This section reports the maximum atomic spin moment and gap between filled and empty levels of 6 point defects in crystals that contain tantalum. The values were computed at the r2SCAN level using the unnamed plane-wave code. Structural relaxation preceded these calculations and was done with PBE.

```
crystal    crystal structure                      defect  max. spin moment of an atom (μB)  gap between filled and empty levels (eV)
TaAlN2O                   Cc   W-doped, cell of 30 atoms                               0.2                                     0.908
LaYTa2O8                  C2  Zr-doped, cell of 48 atoms                               0.3                                     0.217
Li2TaNbO6                 R3  Hg-doped, cell of 40 atoms                               0.1                                     0.000
YTaO4                   P2/c                     3.12% N                               0.6                                     1.474
Ta2O5                   Cmmm   N-doped, cell of 28 atoms                               0.6                                     1.233
TaNbO5                P2_1/m   N-doped, cell of 28 atoms                               0.6                                     1.603
```

In general, the maximum atomic spin moment rises with the gap between filled and empty levels, though not in every case. The tendency does not hold for W-doped TaAlN2O and Zr-doped LaYTa2O8: W-doped TaAlN2O has the larger gap between filled and empty levels, 0.908 eV against 0.217 eV, but a smaller maximum atomic spin moment, 0.2 μB against 0.3 μB.